Table of distance to the site's neighbours and maximum gap near the Fermi level for point defects in crystals that contain aluminium

This table gives 18 point defects in crystals that contain aluminium with their distance to the site's neighbours and maximum gap near the Fermi level, calculated in VASP 6.6.1 with PBEsol.

| crystal | crystal structure | defect | mean distance to neighbours (Å) | max. gap near the Fermi level (eV) |
|---|---|---|---|---|
| GaAlSb2 | Pm | In-doped, cell of 24 atoms | 2.777 | 0.39 |
| AlIn2As3 | Imm2 | Pb-doped, cell of 30 atoms | 2.752 | 0.23 |
| GaAlAs2 | R3m | 25% Sn | 2.712 | 0.24 |
| Al4Ga3As2P5 | R3m | 8.33% Pb | 2.674 | 0.26 |
| Al3Sb2As | P3m1 | Se-doped, cell of 36 atoms | 2.564 | 0.44 |
| Al2AsP | R3m | Se-doped, cell of 28 atoms | 2.547 | 1.26 |
| Al2CdS4 | spinel | 6.25% As | 2.526 | 1.47 |
| Al2SbAs | F-43m | 12.5% Si | 2.459 | 0.45 |
| Sc2Al3GaN6 | Amm2 | Si-doped, cell of 24 atoms | 2.452 | 0.61 |
| Al5InAs3P3 | Cm | 16.7% Si | 2.451 | 0.66 |
| Al5Sb2P3 | I-4m2 | 4% Zn | 2.399 | 0.74 |
| AlInP2 | Cm | 11.1% Zn | 2.385 | 1.40 |
| Sc3AlInN5 | R3m | 6.67% O | 2.281 | 0.58 |
| YSc2AlN4 | C2 | 25% Ge | 2.172 | 0.23 |
| AlN | rock salt | In-doped, cell of 54 atoms | 2.150 | 4.30 |
| AlGaO3 | C2/m | 25% Ti | 2.043 | 3.36 |
| GaAl3N4 | P-43m | C-doped, cell of 32 atoms | 1.957 | 2.53 |
| GaAlN2 | Cm | 12.5% Si | 1.788 | 2.86 |

Crystals with a larger maximum gap near the Fermi level mostly have a smaller distance to the site's neighbours, with some exceptions. Compare Se-doped Al2AsP and YSc2AlN4 with 25% Ge. Se-doped Al2AsP has a larger maximum gap near the Fermi level (1.26 eV vs 0.23 eV), but its distance to the site's neighbours is larger: 2.547 Å vs 2.172 Å.